**Table of minimum direct gaps for crystals that contain germanium**

Calculated values of minimum direct gaps for 10 crystals that contain germanium follow. Method: PBEsol. Program: GPAW 26.7.0. All calculations use structures relaxed earlier with PBE. The mean atomic mass is not calculated but follows from the formula.

| crystal | structure | minimum direct gap (eV) | mean atomic mass (u) |
|---|---|---|---|
| SiGeN2O | Cc | 3.63 | 28.9 |
| YInSiGeO7 | P1 | 3.03 | 37.9 |
| Sc2GeTe2Se2 | Imm2 | 0.49 | 82.2 |
| Ge2Se3S | C2 | 1.85 | 69.0 |
| HfGeO3 | Amm2 | 2.97 | 59.8 |
| Si10GeSn | Cm | 0.38 | 39.3 |
| GeO2 | P6_222 | 3.00 | 34.9 |
| GeO2 | P4_12_12 | 3.21 | 34.9 |
| ZrGeO3 | Amm2 | 2.97 | 42.4 |
| ZnGeO3 | Ibam | 2.27 | 37.2 |

SiGeN2O has the largest minimum direct gap in the table (3.63 eV), Si10GeSn the smallest minimum direct gap (0.38 eV). Crystals with a higher mean atomic mass mostly have a smaller minimum direct gap.

Against this, Ge2Se3S has a higher mean atomic mass than Si10GeSn (69.0 u against 39.3 u) but a larger minimum direct gap (1.85 eV against 0.38 eV). Crystals that contain oxygen (7 in the table) average 3.01 eV in minimum direct gap, the remaining ones 0.91 eV.